For 11 phosphorus-doped crystals that contain oxygen, the change in volume per atom and distance to the site's neighbours were computed at the SevenNet-0+D3(BJ) level with SevenNet 0.13.0. The values are given in the table.

| crystal | crystal structure | defect | change in volume (%) | mean distance to neighbours (Å) |
|---|---|---|---|---|
| CaH2O2 | P-3m1 | P-doped, cell of 30 atoms | 7.9 | 1.4814 |
| Pb3O4 | Pbam | P-doped, cell of 28 atoms | -6.4 | 1.7760 |
| SiO2 | P4_2/mnm | P-doped, cell of 24 atoms | 7.8 | 2.0524 |
| LuVO4 | I4_1/amd | P-doped, cell of 36 atoms | 1.9 | 2.0604 |
| TiSi2O6 | C2 | P-doped, cell of 36 atoms | 4.3 | 2.2549 |
| Li2MnO3 | C2/m | P-doped, cell of 36 atoms | 2.7 | 2.2628 |
| LiNbO2 | P6_3/mmc | P-doped, cell of 32 atoms | 1.4 | 2.2794 |
| TiO2 | P4_2/mnm | P-doped, cell of 24 atoms | 4.0 | 2.3610 |
| ScTa2AlO8 | Imm2 | P-doped, cell of 36 atoms | 2.2 | 2.3641 |
| HfZn2O4 | spinel | P-doped, cell of 28 atoms | 3.9 | 2.4059 |
| La5YO9 | Cm | P-doped, cell of 30 atoms | 6.9 | 2.8022 |

The change in volume per atom and the distance to the site's neighbours did not follow each other in any evident way. Of the crystals listed, P-doped CaH2O2 had the largest change in volume per atom (7.9 %) and P-doped Pb3O4 the smallest (-6.4 %). For P-doped CaH2O2 and P-doped SiO2, the change in volume per atom was almost equal (7.9 % against 7.8 %), whereas the distance to the site's neighbours differed clearly (1.4814 Å against 2.0524 Å).